The following table summarizes calculated maximum zone-centre phonon frequency without LO shift, density and volume per atom for 11 crystals of space group P6_3/mmc that contain carbon. The calculations employed PBEsol as implemented in VASP 6.6.1.

```
crystal  max. phonon at Γ, no LO shift (cm⁻¹)  density (g/cm³)  volume per atom (Å³)
YbC6                                     1483            5.816                  10.0
AlC                                       657            2.848                  11.4
LiAlC                                     747            2.182                  11.7
Ti3GeC2                                   678            5.536                  12.0
LiGaC                                     658            4.059                  12.1
TaC                                       712           12.429                  12.9
Ti2InC                                    650            6.296                  14.7
Hf2GaC                                    615           11.459                  15.9
Zr2MoC                                    540            7.572                  15.9
InC                                       479            6.599                  16.0
Hf2AlC                                    618           10.101                  16.3
```

Among the crystals considered, YbC6 has the highest maximum zone-centre phonon frequency without LO shift (1483 cm⁻¹), while InC has the lowest (479 cm⁻¹). The maximum zone-centre phonon frequency without LO shift generally runs counter to the volume per atom, being lower in crystals whose volume per atom is larger. A counterexample is given by TaC and AlC. With a volume per atom of 12.9 Å³, TaC exceeds AlC (11.4 Å³) in this respect, but its maximum zone-centre phonon frequency without LO shift, 712 cm⁻¹, is higher than the 657 cm⁻¹ found for AlC.